### A table of crystals of three elements with effective electron mass and band gap

We ran PW91 in VASP on 12 crystals of three elements. What came out is the effective electron mass and band gap you see in the table. The structures weren't relaxed with the same method. That was done beforehand with r2SCAN.

```
crystal    structure  electron mass (mₑ)  band gap (eV)
VAgO3          Fd-3m               0.542            0.5
AgPO3          Fd-3m               0.324            0.6
AgNbO3         Fd-3m               0.427            0.9
TaAgO3         Fd-3m               0.418            1.0
BaCu2O2     I4_1/amd               0.361            1.4
Ge3Sn9O16       C222               0.323            1.5
Hf2TiO6        P-3m1               1.999            1.8
Hf2SnO6        P-3m1               0.618            2.7
Y2Zr2O7        Fd-3m               0.729            2.9
LaScO3          C2/m               1.076            3.0
ZrHf2O6        P-3m1               1.029            3.5
La2Zr2O7       Fd-3m               1.099            4.0
```

Put the effective electron mass next to the band gap. Mostly, when one goes up, so does the other. But look at VAgO3 and Ge3Sn9O16. VAgO3 has the larger effective electron mass, 0.542 mₑ against 0.323 mₑ. Yet its band gap is smaller: 0.5 eV against 1.5 eV.

Mean effective electron mass: 1.215 mₑ for the 3 crystals that contain hafnium, 0.589 mₑ for the others. For the effective electron mass, the two ends are Hf2TiO6 at 1.999 mₑ and Ge3Sn9O16 at 0.323 mₑ.